### Table of maximum shift of a host atom and maximum gap near the Fermi level for copper interstitials in crystals that contain oxygen

VASP 6.6.1 calculations at the PBEsol level gave the maximum shift of a host atom and maximum gap near the Fermi level of the 9 copper interstitials in crystals that contain oxygen listed here.

| crystal | crystal structure | defect | max. shift of a host atom (Å) | max. gap near the Fermi level (eV) |
|---|---|---|---|---|
| ZnSiO3 | C2/m | Cu interstitial, cell of 31 atoms | 0.37 | 1.56 |
| Ba2ZrSnO6 | P4/mmm | Cu interstitial, cell of 31 atoms | 0.45 | 1.37 |
| K2NiO2 | I4/mmm | Cu interstitial, −1% biaxial strain in the (001) plane, cell of 26 atoms | 0.61 | 0.29 |
| LaNbO4 | I4_1/a | Cu interstitial, cell of 25 atoms | 0.17 | 2.25 |
| YAgO2 | P6_3/mmc | Cu interstitial, cell of 33 atoms | 2.98 | 1.78 |
| GaInCu2O4 | P2/m | Cu interstitial, cell of 33 atoms | 0.47 | 0.30 |
| ZrHfO4 | Pc | Cu interstitial, cell of 25 atoms | 0.26 | 2.67 |
| MgZn5O6 | P3m1 | Cu interstitial, cell of 37 atoms | 1.03 | 0.91 |
| Zr2HfTiO8 | I-4 | Cu interstitial, cell of 25 atoms | 0.23 | 2.17 |

- As a rule, a larger maximum shift of a host atom goes with a smaller maximum gap near the Fermi level in this table.
- One exception: the Cu interstitial in YAgO2 has a larger maximum shift of a host atom than the Cu interstitial in GaInCu2O4 (2.98 Å against 0.47 Å), while its maximum gap near the Fermi level is larger (1.78 eV against 0.30 eV).
- Averaged over the 3 crystals that contain zirconium, the maximum gap near the Fermi level is 2.07 eV. The remaining crystals average 1.18 eV.